# Calculated formation energy and volume per atom for crystals of space group Amm2

For 10 crystals of space group Amm2, the table gives the formation energy and volume per atom as calculated with HSE06 in the unnamed code.

| crystal | formation energy (eV/atom) | volume per atom (Å³) |
|---|---|---|
| Hf3Nb3B4 | -0.61 | 13.53 |
| Ti2Al5Ag | -0.31 | 15.94 |
| Al3CoNiCu | -0.25 | 12.40 |
| Hf2Co4SiGe3 | -0.35 | 13.80 |
| Ta5V3N8 | -1.20 | 9.76 |
| ZrW2MoN2 | -0.36 | 12.98 |
| TiNbAl4 | -0.46 | 15.80 |
| Al3NiCuPt | -0.59 | 13.48 |
| In3Ag5 | -0.06 | 19.56 |
| Ni2BC | 0.20 | 7.89 |

The volume per atom is largest for In3Ag5 and smallest for Ni2BC: 19.56 Å³ against 7.89 Å³. Here the formation energy gives no clear guide to the volume per atom.